Point defects in crystals that contain oxygen: calculated change in volume per atom and distance to the site's neighbours

The table that follows reports the change in volume per atom and distance to the site's neighbours of 14 point defects in crystals that contain oxygen, each calculated with PET-OMat-S in UPET.

| crystal | crystal structure | defect | change in volume (%) | mean distance to neighbours (Å) |
|---|---|---|---|---|
| BaZr2PbO6 | Pmm2 | Al-doped, cell of 40 atoms | 0.50 | 1.84 |
| ZnCdO2 | R3m | Ga-doped, cell of 28 atoms | -2.12 | 1.90 |
| Si3GeO8 | Immm | Fe-doped, cell of 36 atoms | 2.35 | 1.94 |
| Ta3VO10 | Pm | 2.5% N | 0.32 | 2.01 |
| LiTaO3 | R3c | 4.17% N | 0.80 | 2.07 |
| ZnO | rock salt | Mg-doped, cell of 32 atoms | -0.34 | 2.15 |
| MgSO4 | Cmcm | 16.7% Cu | 0.68 | 2.17 |
| NaLiTa2O6 | R3 | Mg-doped, cell of 40 atoms | -0.11 | 2.17 |
| In2O3 | R-3c | Au-doped, cell of 30 atoms | 0.34 | 2.24 |
| LiNbO3 | R3c | La-doped, cell of 40 atoms | 4.33 | 2.36 |
| Y2O3 | P-3m1 | Ti-doped, cell of 45 atoms | -0.24 | 2.41 |
| LaCuSeO | P4/nmm | 25% Sr | 2.97 | 2.47 |
| LaNbO4 | I4_1/a | Ca-doped, cell of 24 atoms | -1.19 | 2.51 |
| Ba2ZrPbO6 | Fm-3m | Ca-doped, cell of 40 atoms | -0.90 | 2.98 |

Across these crystals, knowing the distance to the site's neighbours says little about the change in volume per atom. With an almost equal distance to the site's neighbours, 2.47 Å for LaCuSeO with 25% Sr and 2.51 Å for Ca-doped LaNbO4, the two crystals still differ clearly in their change in volume per atom: 2.97 % against -1.19 %.